The following table gives calculated values of bulk modulus and elastic constant C13 for 14 crystals of space group P4/mmm that contain oxygen. The calculations were carried out in the unnamed code at the PBE level.

| crystal | bulk modulus (GPa) | C13 (GPa) |
|---|---|---|
| BaNb2PbO6 | 173.37 | 111 |
| LaHf2CuO6 | 166.78 | 111 |
| SrGe2PbO6 | 157.26 | 105 |
| ZrTiPb2O6 | 163.62 | 101 |
| LiSn2BiO6 | 146.54 | 93 |
| Sr2ZrVO6 | 162.90 | 89 |
| Ba2ZrHfO6 | 152.39 | 79 |
| Ba2MoGeO6 | 111.08 | 59 |
| YCd4SbO4 | 75.42 | 48 |
| BaSrPb2O6 | 100.74 | 48 |
| YCd4AsO4 | 82.19 | 47 |
| YCd4PO4 | 87.10 | 47 |
| YCd4BiO4 | 68.68 | 46 |
| BaSnSeO2 | 75.64 | 21 |

Crystals with a higher bulk modulus tend to have a higher elastic constant C13 as well, although the trend is not strict. Not all crystals follow the trend, as YCd4AsO4 and YCd4SbO4 show. The bulk modulus is higher for YCd4AsO4 (82.19 GPa versus 75.42 GPa), but the elastic constant C13 of YCd4AsO4, 47 GPa, is lower than that of YCd4SbO4, 48 GPa. If only the 4 crystals that contain cadmium are considered, the average bulk modulus is 78.35 GPa, whereas the other crystals give an average of 141.03 GPa. The series YCd4PO4 87.10 GPa, YCd4AsO4 82.19 GPa, YCd4SbO4 75.42 GPa, YCd4BiO4 68.68 GPa differs only in one element, which moves down a group of the periodic table, and the bulk modulus drops with every step.